Computed values of band gap and formation energy for crystals of space group P4/m

The following table holds calculated band gap and formation energy for 13 crystals of space group P4/m. The calculations used PBE and were run in GPAW 26.7.0.

| crystal | band gap (eV) | formation energy (eV/atom) |
|---|---|---|
| Y4Pd4SiBi | 0.0 | −0.8367 |
| MgTa11Si8 | 0.0 | −0.5200 |
| Y4GaPd4Bi | 0.0 | −0.8694 |
| Sr2NbSnO6 | 0.0 | −2.4857 |
| LaYB4C4 | 0.0 | −0.4811 |
| Y4AlPd4Bi | 0.0 | −0.8675 |
| Na2CuSbI6 | 0.0 | −0.6565 |
| MgHf11Si8 | 0.0 | −0.7407 |
| KNa2SbI6 | 0.3 | −0.9221 |
| KNa2SbBr6 | 0.8 | −1.1792 |
| Na2SnPbI6 | 1.1 | −0.8732 |
| KNa2SbCl6 | 1.2 | −1.3674 |
| Sr2ZrSnO6 | 3.1 | −2.7534 |

In most cases, where the formation energy is higher, the band gap is smaller. Compare Na2SnPbI6 and Sr2NbSnO6: the first has the higher formation energy, −0.8732 eV/atom against −2.4857 eV/atom, but its band gap is larger, 1.1 eV against 0.0 eV. The 3 crystals that contain tin have a mean formation energy of −2.0374 eV/atom, the others one of −0.8441 eV/atom. The series KNa2SbCl6 −1.3674 eV/atom, KNa2SbBr6 −1.1792 eV/atom, KNa2SbI6 −0.9221 eV/atom replaces one element by the next one down its group, and each replacement raises the formation energy. The formation energy ranges from −2.7534 eV/atom for Sr2ZrSnO6 to −0.4811 eV/atom for LaYB4C4.

With PBE, calculated band gaps tend to fall below the measured values. Whether every one of these crystals can actually be made is not settled by such calculations. Some are known only on paper.